Results for crystals that contain sulfur: bulk modulus, Poisson's ratio and shear modulus

The bulk modulus, Poisson's ratio and shear modulus of 9 crystals that contain sulfur are listed below. They were computed with UPET, using PET-OMat-S.

| crystal | bulk modulus (GPa) | Poisson's ratio | shear modulus (GPa) |
|---|---|---|---|
| AlCd2AgS4 (I-42m) | 57 | 0.356 | 18.09 |
| Cd4TeS3 (P-43m) | 47 | 0.353 | 15.38 |
| Cd4TeSe2S (Amm2) | 43 | 0.352 | 14.25 |
| FeCo8Se3S5 (I4mm) | 122 | 0.337 | 44.62 |
| Zn2Cd2SeS3 (P3m1) | 56 | 0.326 | 22.06 |
| Zn3SeS2 (P3m1) | 64 | 0.288 | 31.51 |
| Zn6Te3Se2S (Pm) | 49 | 0.286 | 24.56 |
| FeTeS (Pmn2_1) | 109 | 0.216 | 76.60 |
| Li8TeS3 (Pm-3m) | 33 | 0.188 | 26.17 |

Most crystals with a higher shear modulus have a lower Poisson's ratio. The rule is not strict. FeCo8Se3S5 does not fit the pattern when set beside Zn6Te3Se2S. Its shear modulus is higher (44.62 GPa against 24.56 GPa). Its Poisson's ratio is higher (0.337 against 0.286).